# Table of defect formation energy and outward shift of the neighbours, point defects in crystals that contain fluorine

For 7 point defects in crystals that contain fluorine, the defect formation energy and outward shift of the neighbours were calculated with LDA in VASP. The values are given below.

| crystal | crystal structure | defect | defect formation energy (eV) | mean outward shift of neighbours (Å) |
|---|---|---|---|---|
| MgZnF4 | Cmmm | Mg-on-Zn antisite, cell of 24 atoms | -3.964 | -0.03 |
| Na2FeCoF6 | C2/m | Na vacancy, cell of 29 atoms | 2.475 | 0.11 |
| CaClF | P4/nmm | Cl vacancy, +0.75% biaxial strain in the (001) plane, cell of 23 atoms | 4.853 | -0.02 |
| NiPtF6 | R-3 | Pt vacancy, cell of 31 atoms | 4.905 | 0.14 |
| Li3FeF6 | P-31m | Li vacancy (site 1 of 2), cell of 29 atoms | 5.293 | 0.14 |
| SrF2 | fluorite | F vacancy, cell of 23 atoms | 7.033 | 0.02 |
| Sr2CaF6 | P-3m1 | Ca vacancy, cell of 35 atoms | 14.646 | 0.19 |

The outward shift of the neighbours and the defect formation energy tend to increase together. An exception is the Pt vacancy in NiPtF6: its outward shift of the neighbours is larger than that of the F vacancy in SrF2 (0.14 Å against 0.02 Å), yet its defect formation energy is lower (4.905 eV against 7.033 eV). The defects are neutral, and their energies are for atoms exchanged with the pure elements.